### Table of formation energy, mean nearest-neighbour distance and density: crystals that contain antimony

The table collects calculated formation energy, mean nearest-neighbour distance and density for 8 crystals that contain antimony. The method was PBE, and the program CP2K 2026.2. The column for mean atomic mass is included for comparison. It is fixed by the formula rather than obtained from the calculations.

```
crystal       structure  formation energy (eV/atom)  mean nearest-neighbour distance (Å)  mean atomic mass (u)  density (g/cm³)
Ca2SnPb3Sb2       P-4m2                     -0.3691                                 3.44                   133             7.49
Ge2BiSbTeSe4         Cm                     -0.1988                                 2.67                   102             5.63
Ga2InSbAs2         Imm2                     -0.2340                                 2.56                    88             5.21
Ga3Sb2As           Imm2                     -0.2134                                 2.57                    88             5.19
AlGa2In3Sb6          P1                     -0.1368                                 2.74                   103             5.14
Ga3SbAs2           P3m1                     -0.2498                                 2.53                    80             5.12
Al3Ga2InSb6          C2                     -0.1733                                 2.71                    89             4.70
Al2GaSb3           Imm2                     -0.1695                                 2.70                    81             4.46
```

There is a tendency for mean nearest-neighbour distance and mean atomic mass to go together: a larger mean nearest-neighbour distance generally comes with a higher mean atomic mass. The tendency has exceptions. One is Al2GaSb3, which has a larger mean nearest-neighbour distance than Ga2InSbAs2 (2.70 Å against 2.56 Å) but a mean atomic mass of 81 u, lower than the 88 u of Ga2InSbAs2. Of all the crystals listed, Ca2SnPb3Sb2 has the largest mean nearest-neighbour distance (3.44 Å) and Ga3SbAs2 the smallest (2.53 Å).